Electron affinity, minimum direct gap and ionisation energy of films that contain gallium

Each row gives one of 10 films that contain gallium, with the electron affinity, minimum direct gap and ionisation energy calculated with optB88-vdW in CP2K 2026.2. Relaxation of the crystal structures was done first, with r2SCAN.

```
crystal	crystal structure	film	electron affinity (eV)	minimum direct gap (eV)	ionisation energy (eV)
AlGa3As2P2(010)	Cm	9.8 Å	4.43	1.2	5.4
AlGa2SbAs2(100)	I-4m2	4.1 Å	3.96	1.1	5.0
Al2GaAsP2(11-20)	P3m1	7.8 Å	4.31	1.6	5.7
Ga4InP5(010)	Cm	3.9 Å	3.91	2.1	5.8
GaInAs2(11-20)	R3m	4.2 Å	3.78	1.7	5.3
GaIn4Sb5(100)	I-4m2	7.0 Å	4.55	0.2	4.7
GaIn5N6(10-10)	P31m	15.6 Å	5.22	0.3	5.5
Ga5AsP3N(100)	Imm2	7.5 Å	4.69	0.5	5.1
Al4GaAs5(010)	Cm	4.0 Å	3.81	2.2	5.8
GaCuO2(11-20)	R-3m	7.4 Å	4.37	0.5	4.9
```

The minimum direct gap ranges from 0.2 eV for GaIn4Sb5(100) to 2.2 eV for Al4GaAs5(010). The electron affinity mostly falls as the minimum direct gap rises across the table. Compared with AlGa2SbAs2(100), AlGa3As2P2(010) has the larger minimum direct gap (1.2 eV against 1.1 eV) and still the larger electron affinity (4.43 eV against 3.96 eV). For the 4 crystals that contain aluminium, the mean minimum direct gap comes to 1.5 eV. For the others it comes to 0.9 eV.